The maximum atomic spin moment and defect formation energy of 8 point defects in crystals that contain sulfur are listed below. They were computed with SIESTA 5.4.2, using PBE.

| crystal | crystal structure | defect | max. spin moment of an atom (μB) | defect formation energy (eV) |
|---|---|---|---|---|
| MgCdS2 | P3m1 | Cd vacancy, cell of 35 atoms | 0.381 | 4.183 |
| Cr4AlCuS8 | F-43m | Cr vacancy, cell of 27 atoms | 2.848 | 3.315 |
| FeCu2GeS4 | I-42m | Cu vacancy, cell of 31 atoms | 3.255 | 0.333 |
| KSbS2 | C2/c | S-on-Sb antisite, cell of 32 atoms | 0.353 | 1.707 |
| Cd3CoS4 | Amm2 | S vacancy (next to 2 Cd and 2 Co), cell of 31 atoms | 2.225 | 3.650 |
| K2SnAs2S6 | P-3 | K vacancy, cell of 32 atoms | 0.067 | 3.342 |
| NaS2 | I-42d | Na vacancy (4-fold site), cell of 23 atoms | 0.131 | 2.832 |
| MnS | Cmc2_1 | Mn interstitial, cell of 33 atoms | 4.166 | 3.268 |

Knowing the defect formation energy of a crystal here says little about its maximum atomic spin moment. Compare the Cr vacancy in Cr4AlCuS8 with the K vacancy in K2SnAs2S6. Their values of defect formation energy are close, at 3.315 eV and 3.342 eV. Their values of maximum atomic spin moment are not: 2.848 μB and 0.067 μB. The maximum atomic spin moment of the Mn interstitial in MnS is 4.166 μB, the largest in the table. The maximum atomic spin moment of the K vacancy in K2SnAs2S6 is 0.067 μB, the smallest.

The defect energies assume exchange of atoms with the pure elements. The defects are neutral.